## Table of elastic constant C11, longitudinal speed of sound, elastic constant C13 and elastic constant C44: crystals of space group I4mm

Listed here are the elastic constant C11, longitudinal speed of sound, elastic constant C13 and elastic constant C44 of 11 crystals of space group I4mm, as obtained from PET-MAD-S 1.6 calculations run in UPET.

| crystal | C11 (GPa) | longitudinal speed of sound (km/s) | C13 (GPa) | C44 (GPa) |
|---|---|---|---|---|
| ZrHf2C2N | 419.1 | 6.3 | 69.7 | 143.74 |
| ZrHf2Nb2N5 | 406.6 | 6.1 | 99.0 | 54.55 |
| ZrHfNbN3 | 405.6 | 6.3 | 90.7 | 69.28 |
| W2MoSi3Ge3 | 343.0 | 6.3 | 80.5 | 162.19 |
| V3W2MoSi3 | 328.0 | 6.0 | 136.1 | 83.66 |
| AlGaInP3 | 165.6 | 5.7 | 36.3 | 41.74 |
| ZrHfCu | 146.3 | 4.1 | 90.1 | 69.52 |
| BaCu2AsP | 130.0 | 4.1 | 53.0 | 34.32 |
| LaAl3Pd | 125.5 | 4.9 | 64.2 | 44.46 |
| SrAgSi3 | 100.5 | 4.9 | 51.7 | 46.58 |
| BaIn2AgIr | 85.0 | 3.2 | 55.1 | 26.87 |

The mean longitudinal speed of sound is 6.2 km/s for the 3 crystals that contain nitrogen and 4.9 km/s for all others. As a rule, the longitudinal speed of sound is higher where the elastic constant C11 is higher, though the rule is not strict.

The tendency does not hold for ZrHf2Nb2N5 and W2MoSi3Ge3. With 406.6 GPa against 343.0 GPa, ZrHf2Nb2N5 has the higher elastic constant C11, but with 6.1 km/s against 6.3 km/s, its longitudinal speed of sound is lower. Another such case is ZrHfCu compared with LaAl3Pd. The elastic constant C11 of ZrHfCu, 146.3 GPa, is higher than the 125.5 GPa found for LaAl3Pd, yet the longitudinal speed of sound of ZrHfCu (4.1 km/s) is lower than that of LaAl3Pd (4.9 km/s).